Transverse speed of sound and density of crystals that contain gadolinium

For this part of the report we calculated the transverse speed of sound and density of 14 crystals that contain gadolinium using PBEsol in the unnamed plane-wave code, and the results are collected in the table.

```
crystal     structure  transverse speed of sound (km/s)  density (g/cm³)
GdBi        rock salt                              1.78             9.74
GdP         rock salt                              2.89             6.92
GdSb        rock salt                              2.11             7.88
GdAg        CsCl type                              1.65             9.36
GdScO3           Pnma                              3.54             6.76
Gd3GaO6            Cm                              1.91             7.14
Ce2GdO3         P-3m1                              3.14             9.20
Gd2O3           P-4m2                              2.46             7.57
Gd3GaO6            R3                              2.61             7.93
Gd2BiN         P4/nmm                              1.86             9.58
GdAs        rock salt                              2.55             7.89
Gd4BiSbN4      P4/mmm                              1.50             8.22
Gd3YSc4O12         Pm                              3.67             6.33
GdCu        CsCl type                              1.90             8.98
```

Crystals with a higher transverse speed of sound mostly have a lower density. One case that goes against this is Ce2GdO3 compared with Gd3GaO6 (Cm). With a transverse speed of sound of 3.14 km/s against 1.91 km/s, Ce2GdO3 has the higher transverse speed of sound, but its density of 9.20 g/cm³ is higher than the 7.14 g/cm³ of Gd3GaO6 (Cm). Gd2BiN and Gd4BiSbN4 also break the pattern: Gd2BiN has the higher transverse speed of sound (1.86 km/s against 1.50 km/s), yet its density of 9.58 g/cm³ is higher than the 8.22 g/cm³ of Gd4BiSbN4. GdBi comes out with the highest density in the table, 9.74 g/cm³, while Gd3YSc4O12 has the lowest, 6.33 g/cm³. For the 3 crystals in the table that contain bismuth, the mean density comes to 9.18 g/cm³. For all the others it is 7.81 g/cm³. Gd3GaO6 (Cm) and GdCu have nearly the same transverse speed of sound (1.91 km/s and 1.90 km/s), but their densities are clearly different (7.14 g/cm³ and 8.98 g/cm³).